This entry collects calculated values of the mean nearest-neighbour distance and work function for 14 films with (001) faces. All calculations were carried out in VASP 6.6.1 at the PBEsol level.

| crystal | crystal structure | film | mean nearest-neighbour distance (Å) | work function (eV) |
|---|---|---|---|---|
| TiB(001) | Pnma | 6.8 Å | 2.00 | 3.70 |
| Hf3V2C5(001) | – | 12 Å, V at the surface | 2.10 | 4.55 |
| TiNbN2(001) | I4_1/amd | 4.3 Å | 2.12 | 2.96 |
| Sc2InN3(001) | Immm | 4.8 Å | 2.23 | 3.71 |
| Ni3PdSi4(001) | – | 9 Å, Pd at the surface | 2.34 | 4.74 |
| Ni3Pd2As10(001) | – | 9 Å, Pd at the surface | 2.35 | 4.85 |
| ReSi(001) | P2_13 | 4.8 Å | 2.40 | 4.89 |
| NbPS(001) | Immm | 17.9 Å | 2.44 | 5.10 |
| VNi2(001) | Immm | 3.8 Å | 2.50 | 5.05 |
| HfNi(001) | – | 8 Å, Hf at the surface | 2.54 | 4.10 |
| ZrPt(001) | – | 8 Å, Pt at the surface | 2.68 | 4.16 |
| Al4Cu(001) | Immm | 7.0 Å | 2.69 | 4.09 |
| Ti3Ag2Au4(001) | – | 13 Å, Ag at the surface | 2.79 | 4.65 |
| In2Cd(001) | – | 8 Å, In at the surface | 3.19 | 4.11 |

The largest mean nearest-neighbour distance in the table belongs to In2Cd(001) (3.19 Å), the smallest to TiB(001) (2.00 Å). The work function does not appear to follow the mean nearest-neighbour distance in any systematic way for the crystals listed here. Hf3V2C5(001) and TiNbN2(001) have nearly the same mean nearest-neighbour distance, 2.10 Å and 2.12 Å, yet differ clearly in work function, with 4.55 eV against 2.96 eV.